### Formation energy, volume per atom and density across crystals of three elements

The table lists the formation energy, volume per atom and density of 12 crystals of three elements, calculated with optB88-vdW in SIESTA. The values of mean atomic mass derive from the composition, not from the calculations.

```
crystal                    formation energy (eV/atom)  volume per atom (Å³)  density (g/cm³)  mean atomic mass (u)
TiC2O6 (C222)                                  -1.658                11.620              2.7                    19
NbMoO5 (I4mm)                                  -2.357                18.542              3.4                    38
ScNbS4 (P2/m)                                  -1.610                21.061              3.5                    44
KHgCl3 (cubic perovskite)                      -1.446                30.213              3.8                    69
Ti3MoSi8 (P2/m)                                -0.287                14.473              4.4                    39
CuScO2 (P6_3/mmc)                              -2.689                12.907              4.5                    35
Zn6Se5S (Cm)                                   -0.710                23.425              4.8                    68
MgZnO2 (I4_1/amd)                              -2.492                 9.811              5.1                    30
WMoSe4 (P-6m2)                                 -0.618                21.378              7.7                    99
Ta2CdO6 (C2/m)                                 -2.904                13.462              7.8                    63
Zr3Cu4Pb2 (P-62m)                              -0.053                18.637              9.3                   105
TaIrSi (Pnma)                                  -0.732                15.106             14.7                   134
```

- Mean atomic mass and volume per atom broadly go together in this set, with a higher mean atomic mass usually matched by a larger volume per atom.
- TaIrSi and Zn6Se5S run against this tendency. The mean atomic mass of TaIrSi is higher (134 u against 68 u), yet its volume per atom is smaller (15.106 Å³ against 23.425 Å³).
- The comparison of Ta2CdO6 with NbMoO5 yields a further exception. Of the two, Ta2CdO6 has the higher mean atomic mass, 63 u as opposed to 38 u. Its volume per atom, however, is smaller: 13.462 Å³ for Ta2CdO6 against 18.542 Å³ for NbMoO5.